# Table of distance to the site's neighbours, density of states near the Fermi level and change in volume per atom for point defects in crystals that contain molybdenum

For 12 point defects in crystals that contain molybdenum we calculated the distance to the site's neighbours, density of states near the Fermi level and change in volume per atom with PBEsol in VASP 6.6.1, and the results are gathered in the table below.

| crystal | crystal structure | defect | mean distance to neighbours (Å) | DOS within 0.4 eV of the Fermi level (states/eV per atom) | change in volume (%) |
|---|---|---|---|---|---|
| Re2MoO9 | Cmmm | N-doped, cell of 24 atoms | 1.8567 | 0.23 | 0.55 |
| TaWMoN3 | P3m1 | Na-doped, cell of 24 atoms | 2.2881 | 0.32 | -0.23 |
| ZrAlMoN3 | I4mm | 16.7% S | 2.3027 | 0.37 | 8.40 |
| Nb2MoN3 | P-6m2 | S-doped, cell of 24 atoms | 2.3226 | 0.34 | 3.60 |
| TiMo3C2N2 | P-3m1 | Se-doped, cell of 32 atoms | 2.3446 | 0.35 | 3.50 |
| TiMoN | I4_1md | 25% Bi | 2.6129 | 0.67 | 11.93 |
| Mo2Si3Ge | Amm2 | 5.56% In | 2.7188 | 0.18 | 1.80 |
| Ti2NbMoSi4 | Pmm2 | Hf-doped, cell of 32 atoms | 2.7485 | 0.53 | 1.23 |
| WMo2 | I4/mmm | Hf-doped, cell of 27 atoms | 2.7663 | 0.56 | 0.88 |
| TiTaAl12Mo2 | I4/mmm | Ga-doped, cell of 32 atoms | 2.7826 | 0.38 | 0.02 |
| NbMo2 | CdI2 type | 25% Sn, +2.4% biaxial strain in the (0001) plane | 2.8300 | 0.63 | 1.12 |
| GaMo2C | P6_3/mmc | 12.5% Sn, +1.2% biaxial strain in the (0001) plane | 2.9427 | 0.59 | 1.09 |

On the whole, the density of states near the Fermi level follows the distance to the site's neighbours: where the distance to the site's neighbours is larger, the density of states near the Fermi level tends to be higher too. One exception to this is Mo2Si3Ge with 5.56% In, which has a larger distance to the site's neighbours than ZrAlMoN3 with 16.7% S (2.7188 Å against 2.3027 Å), yet its density of states near the Fermi level of 0.18 states/eV per atom is lower than the 0.37 states/eV per atom of ZrAlMoN3 with 16.7% S. The highest density of states near the Fermi level in the table belongs to TiMoN with 25% Bi (0.67 states/eV per atom), and the lowest to Mo2Si3Ge with 5.56% In (0.18 states/eV per atom). Although the distance to the site's neighbours of Mo2Si3Ge with 5.56% In (2.7188 Å) is almost equal to that of Hf-doped Ti2NbMoSi4 (2.7485 Å), the two crystals differ markedly in density of states near the Fermi level: 0.18 states/eV per atom against 0.53 states/eV per atom.